This table summarizes volume per atom and density of 11 crystals of four elements, as computed at the PBE level with SIESTA. No calculation enters the mean atomic mass, which is fixed by the formula.

| crystal | volume per atom (Å³) | density (g/cm³) | mean atomic mass (u) |
|---|---|---|---|
| Al2GaBN4 (Pm) | 9.78 | 4.04 | 23.82 |
| Nb2WMoO8 (Pmmm) | 11.65 | 7.05 | 49.47 |
| SrCaNb2O6 (P4/mmm) | 13.24 | 5.14 | 40.95 |
| Ni3RuSiGe3 (Pm) | 13.87 | 7.83 | 65.39 |
| AlCuAgPt (F-43m) | 15.13 | 10.79 | 98.37 |
| NbVAsP (Imm2) | 15.75 | 6.58 | 62.44 |
| Nb12AlAgPt2 (P2/m) | 17.65 | 9.64 | 102.49 |
| Cu2Ag10Sn3Sb (Pm) | 18.69 | 9.35 | 105.23 |
| Sr2BN2Cl (R-3m) | 21.17 | 3.26 | 41.59 |
| Si3Ge8SnPb2 (Cm) | 26.77 | 5.31 | 85.60 |
| KNa2Au3Sb2 (R3m) | 27.93 | 6.83 | 114.94 |

Crystals with a larger volume per atom tend to have a higher mean atomic mass as well. For Sr2BN2Cl and AlCuAgPt, the trend is reversed: 21.17 Å³ against 15.13 Å³ in volume per atom, but 41.59 u against 98.37 u in mean atomic mass, so the mean atomic mass of Sr2BN2Cl is lower. We find the smallest volume per atom for Al2GaBN4, 9.78 Å³, and the largest for KNa2Au3Sb2, 27.93 Å³.